Using UPET at the PET-MAD-S 1.6 level, we have calculated the outward shift of the neighbours, defect formation energy and maximum shift of a host atom of 11 point defects in crystals that contain antimony. The results are collected in the table below.

```
crystal      crystal structure                                                     defect  mean outward shift of neighbours (Å)  defect formation energy (eV)  max. shift of a host atom (Å)
LiSb                    P4/mmm                        Sb-on-Li antisite, cell of 32 atoms                                  0.07                         3.122                           0.09
Al3GaSbAs3                 R3m                        As-on-Ga antisite, cell of 32 atoms                                  0.09                         1.843                           0.11
Ga4In2Sb3P3               Pmm2                        Sb-on-In antisite, cell of 24 atoms                                  0.09                         1.722                           0.12
GaInSbAs                    Pm          Ga-on-In antisite (site 2 of 2), cell of 32 atoms                                 −0.13                        −0.104                           0.13
Bi4Sb2Te9                    –  Bi-on-Te antisite (next to 3 Bi), sheet, cell of 30 atoms                                 −0.10                         0.822                           0.13
Al2SbP                     R3m  P-on-Al antisite (next to 3 P and 1 Sb), cell of 28 atoms                                  0.08                         2.844                           0.14
AlGa5Sb5As                Pmm2          Ga-on-Sb antisite (site 5 of 5), cell of 24 atoms                                 −0.17                         1.280                           0.17
Al5Ga3Sb8                   Cm          Al-on-Sb antisite (site 6 of 6), cell of 32 atoms                                 −0.16                         1.910                           0.18
InAg5SnSb                 Pmm2                        Sn-on-In antisite, cell of 32 atoms                                  0.05                         0.316                           0.21
GaAlSb2                     Cm                 Ga vacancy (site 1 of 3), cell of 35 atoms                                 −0.26                         2.619                           0.27
Ga2SbAs                  P-4m2                               Ga vacancy, cell of 31 atoms                                 −0.26                         2.451                           0.43
```

Averaged over the 7 crystals that contain gallium, the outward shift of the neighbours is −0.11 Å. For the other crystals the mean is 0.03 Å. The maximum shift of a host atom and the outward shift of the neighbours broadly move in opposite directions: where the former is larger, the latter is usually smaller. One exception is the Sb-on-In antisite in Ga4In2Sb3P3 relative to the Sb-on-Li antisite in LiSb. The maximum shift of a host atom is 0.12 Å for the Sb-on-In antisite in Ga4In2Sb3P3 and 0.09 Å for the Sb-on-Li antisite in LiSb, but the outward shift of the neighbours of the Sb-on-In antisite in Ga4In2Sb3P3, 0.09 Å, is larger than the 0.07 Å of the Sb-on-Li antisite in LiSb. Defect energies are given for neutral defects, taking the pure elements as the reservoirs for exchanged atoms.